For 10 crystals of two elements I calculated the volume per atom, density and net spin moment per atom with PBE, using GPAW. The results are in the table below.

| crystal | volume per atom (Å³) | density (g/cm³) | net moment per atom (μB) |
|---|---|---|---|
| Co2Pd (CdI2 type) | 12.6 | 9.8 | 1.269 |
| Fe3Ge (Fm-3m) | 11.8 | 8.4 | 1.402 |
| MnFe3 (P4/mmm) | 11.4 | 8.1 | 1.837 |
| Mn3Ge (Cu3Au type) | 12.2 | 8.1 | 1.309 |
| Fe7Ni (Im-3m) | 11.7 | 8.0 | 2.259 |
| YFe2 (cubic Laves) | 16.0 | 6.9 | 1.051 |
| Mn3Al (Fm-3m) | 11.7 | 6.8 | 0.715 |
| MnTe2 (Fd-3m) | 27.0 | 6.4 | 0.987 |
| VSe (NiAs type) | 17.8 | 6.1 | 1.127 |
| MnS (NiAs type) | 16.1 | 4.5 | 0.000 |

I see a general tendency for a higher density to go with a larger net spin moment per atom. Co2Pd does not fit the trend. Compared with Fe7Ni, its density is higher (9.8 g/cm³ against 8.0 g/cm³), while its net spin moment per atom is smaller (1.269 μB against 2.259 μB).